This table brings together 18 films with (111) faces and their work function and surface energy. The numbers come from r2SCAN calculations run in VASP 6.6.1.

| crystal | crystal structure | film | work function (eV) | surface energy (J/m²) |
|---|---|---|---|---|
| V(111) | bcc | 12.0 Å | 3.85 | 2.977 |
| Rh(111) | fcc | 8.8 Å | 5.16 | 2.293 |
| Ni(111) | fcc | 8.1 Å | 4.90 | 2.117 |
| Ru2P(111) | antifluorite | 6.3 Å | 4.65 | 1.903 |
| Pd(111) | fcc | 8.9 Å | 5.29 | 1.556 |
| Ni3Sn(111) | Cu3Au type | 8.5 Å | 4.72 | 1.546 |
| Ni2Si(111) | antifluorite | 15.2 Å | 4.50 | 1.535 |
| TiH2(111) | fluorite | 7.6 Å | 4.10 | 1.339 |
| HgPt3(111) | Cu3Au type | 9.3 Å | 5.16 | 1.122 |
| CuAu3(111) | Cu3Au type | 6.9 Å | 5.14 | 0.974 |
| Al(111) | fcc | 9.3 Å | 4.06 | 0.967 |
| YGa3(111) | Cu3Au type | 12.2 Å | 3.90 | 0.925 |
| Al3Cu(111) | Cu3Au type | 4.5 Å | 4.32 | 0.893 |
| Th3Na(111) | Cu3Au type | 11.4 Å | 3.39 | 0.830 |
| YIn3(111) | Cu3Au type | 10.5 Å | 4.03 | 0.739 |
| Ac3La(111) | Cu3Au type | 6.3 Å | 3.11 | 0.603 |
| SrCa3(111) | Cu3Au type | 9.7 Å | 2.93 | 0.463 |
| Sn(111) | fcc | 8.2 Å | 3.61 | 0.284 |

No crystal here goes above the work function of Pd(111), which is 5.29 eV, or below that of SrCa3(111), which is 2.93 eV. As a rule of thumb, the surface energy tends to be higher where the work function is larger. There are exceptions. Not all crystals follow this pattern. The work function is larger for CuAu3(111) (5.14 eV) than for V(111) (3.85 eV), whereas the surface energy of CuAu3(111) (0.974 J/m²) is lower than that of V(111) (2.977 J/m²). V(111) and YGa3(111) are almost twins in work function (3.85 eV and 3.90 eV) but not in surface energy, where they reach 2.977 J/m² and 0.925 J/m².